Table of band gaps for crystals of two elements

This table holds calculated band gaps for 6 crystals of two elements. The method is PBE+U, and the program is VASP. Before these calculations, the structures had been relaxed with PBE. The mean atomic mass is read off the formula. It is not an output of the calculations.

| crystal | structure | band gap (eV) | mean atomic mass (u) |
|---|---|---|---|
| PdF2 | rutile | 0.00 | 48.14 |
| MnP4 | P-1 | 1.00 | 35.77 |
| GeO2 | P3_221 | 3.23 | 34.88 |
| MnO | P4_2/mmc | 0.00 | 35.47 |
| LaMg2 | I4_1/amd | 0.00 | 62.51 |
| TiO2 | P3_221 | 3.77 | 26.62 |

Split the table: 3 crystals contain oxygen. Their mean band gap is 2.33 eV, against 0.33 eV for the rest. Crystals with a larger band gap mostly have a lower mean atomic mass. Compare MnP4 and MnO. The band gap of MnP4 is larger, 1.00 eV against 0.00 eV, but its mean atomic mass is higher: 35.77 u against 35.47 u.